I ran r2SCAN calculations in VASP on 6 crystals of three elements, and the table below collects their effective hole mass and band gap. The column for mean atomic mass is derived from each formula, not computed.

```
crystal	structure	hole mass (mₑ)	mean atomic mass (u)	band gap (eV)
MgCd2Te3	Imm2	0.298	105	1.74
Al3GaP4	Amm2	0.322	34	1.91
B2PN	Pmn2_1	0.353	17	0.59
Sc3AlN4	Imm2	0.393	27	1.26
Y2Hf2O7	C2/m	1.699	59	4.91
La2Ti2O7	Cmc2_1	3.800	44	3.30
```

Y2Hf2O7 has the largest band gap here (4.91 eV), while B2PN has the smallest (0.59 eV). As a rule, the mean atomic mass is higher where the band gap is larger, with some exceptions. Compare La2Ti2O7 with MgCd2Te3: La2Ti2O7 has the larger band gap (3.30 eV versus 1.74 eV), but a mean atomic mass (44 u) that is lower than that of MgCd2Te3 (105 u).